A table of density of states near the Fermi level and density for crystals of space group P4mm

For 10 crystals of space group P4mm, the density of states near the Fermi level and density were computed with r2SCAN in the unnamed code, and the results appear in the table.

| crystal | DOS within 0.2 eV of the Fermi level (states/eV per atom) | density (g/cm³) |
|---|---|---|
| TaAl3Ag2 | 0.4 | 8.00 |
| Al3Ni2Cu3 | 0.4 | 6.59 |
| YbZrWO6 | 0.7 | 7.33 |
| Al3NiRhRu | 0.3 | 7.44 |
| TaAlNiCu | 0.7 | 10.30 |
| TaNbRu3W | 0.8 | 13.52 |
| Nb2Si2CN | 0.3 | 6.42 |
| AlRhRuMo | 0.6 | 9.77 |
| TiTaAlW | 0.5 | 11.11 |
| NiRuSi2 | 0.4 | 7.33 |

The density ranged from 6.42 g/cm³ for Nb2Si2CN to 13.52 g/cm³ for TaNbRu3W. The density of states near the Fermi level and the density tended to go up together in this table. A counterexample came from Al3Ni2Cu3 and Al3NiRhRu: with 0.4 states/eV per atom the density of states near the Fermi level of Al3Ni2Cu3 was higher than the 0.3 states/eV per atom of Al3NiRhRu, but its density of 6.59 g/cm³ was lower than 7.44 g/cm³. YbZrWO6 and TaAl3Ag2 likewise went against the trend. With 0.7 states/eV per atom, YbZrWO6 had a higher density of states near the Fermi level than TaAl3Ag2 with 0.4 states/eV per atom, while the density of YbZrWO6, 7.33 g/cm³, was lower than that of TaAl3Ag2, 8.00 g/cm³. The 4 crystals that contain tantalum had a mean density of 10.73 g/cm³, the rest one of 7.48 g/cm³.

Not all of these crystals were necessarily makeable, and calculations like these could not tell. Some existed only on paper.